# Calculated values: Young's modulus, lattice parameter a and Debye temperature of crystals of space group R3c

The table lists the calculated Young's modulus, lattice parameter a and Debye temperature of 9 crystals of space group R3c, obtained with MACE-MPA-0+D3(BJ) in MACE. Mean atomic masses are taken from the formulas, not from the calculations.

```
crystal  Young's modulus (GPa)   a (Å)  elastic Debye temperature (K)  mean atomic mass (u)
GdGaO3                     117  5.4768                         344.45                 54.99
LiNbO3                     133  5.1632                         506.83                 29.57
LuYO3                      184  5.6922                         426.54                 62.37
ScInO3                     192  5.4389                         522.06                 41.55
HfZnO3                     195  5.3278                         448.31                 58.37
GaInO3                     196  5.2854                         490.22                 46.51
ScGaO3                     205  5.1886                         596.03                 32.54
AlInO3                     243  5.1662                         602.22                 37.96
ScAlO3                     265  5.0747                         786.56                 23.99
```

A higher mean atomic mass mostly goes with a lower Debye temperature. Against this tendency, AlInO3 has a higher mean atomic mass than LiNbO3 (37.96 u and 29.57 u) and still a higher Debye temperature (602.22 K and 506.83 K). The Debye temperature drops at each step along ScAlO3 786.56 K, ScGaO3 596.03 K, ScInO3 522.06 K, in which one element moves down its group.